Density of states near the Fermi level and Fermi velocity of crystals that contain copper

Below are density of states near the Fermi level and Fermi velocity of 13 crystals that contain copper. They come from r2SCAN calculations run in GPAW 26.7.0. Before these calculations, the structures had been relaxed with PBEsol. The mean atomic mass is not a result of the calculations. It follows from the formula.

```
crystal,DOS within 0.2 eV of the Fermi level (states/eV per atom),mean atomic mass (u),mean Fermi velocity (×10⁵ m/s)
AlCu (P3m1),0.3,45.3,7.6
TiAlCu2 (Heusler),0.4,50.5,5.5
Al2CuRh (P2/m),0.3,55.1,7.4
CrFeCoCu (F-43m),1.1,57.6,1.6
NiCu (R-3m),0.8,61.1,3.7
Co2CuMo (P4/mmm),1.0,69.3,2.8
CuSe (P4_2/mmc),0.3,71.3,7.6
GaCuSe2 (P4/mmm),0.4,72.8,7.6
LiLuCu2 (Heusler),0.6,77.3,5.8
MgCuPdSn (F-43m),0.2,78.2,11.6
NiCuTeSe (R3m),0.5,82.2,5.6
CuAgSn2 (P-3m1),0.3,102.2,11.0
CuSbTe2 (P3m1),0.4,110.1,4.3
```

On the whole, the density of states near the Fermi level drops as the Fermi velocity rises. LiLuCu2 and CuSbTe2 go against the tendency. The Fermi velocity is higher for LiLuCu2, at 5.8 ×10⁵ m/s against 4.3 ×10⁵ m/s. Its density of states near the Fermi level is still higher, at 0.6 states/eV per atom against 0.4 states/eV per atom. For the density of states near the Fermi level, MgCuPdSn marks the low end of the table and CrFeCoCu the high end.